# Crystals of space group Ia-3 that contain oxygen, computed volume per atom, band gap and density

The table holds calculated volume per atom, band gap and density of 6 crystals of space group Ia-3 that contain oxygen. Method: PBE. Program: Quantum ESPRESSO 7.5.

| crystal | volume per atom (Å³) | band gap (eV) | density (g/cm³) |
|---|---|---|---|
| La2O3 | 18.61 | 3.54 | 5.8 |
| Y2O3 | 15.14 | 4.15 | 5.0 |
| Mn2O3 | 10.70 | 0.00 | 4.9 |
| V2O3 | 10.37 | 0.00 | 4.8 |
| Sc2O3 | 12.10 | 3.87 | 3.8 |
| Al2O3 | 9.08 | 5.22 | 3.7 |

A larger volume per atom mostly goes with a higher density. Sc2O3 and Mn2O3 break the trend. The volume per atom is larger for Sc2O3 (12.10 Å³) than for Mn2O3 (10.70 Å³). The density is lower for Sc2O3 (3.8 g/cm³) than for Mn2O3 (4.9 g/cm³). Mean atomic mass (u) divided by volume per atom (Å³) gives the density. A factor of 1.6605 turns this into g/cm³. The series Sc2O3 12.10 Å³, Y2O3 15.14 Å³, La2O3 18.61 Å³ replaces one element by the next one down its group. The volume per atom increases at each step. La2O3 has the largest volume per atom in the table, 18.61 Å³. The smallest volume per atom belongs to Al2O3, with 9.08 Å³.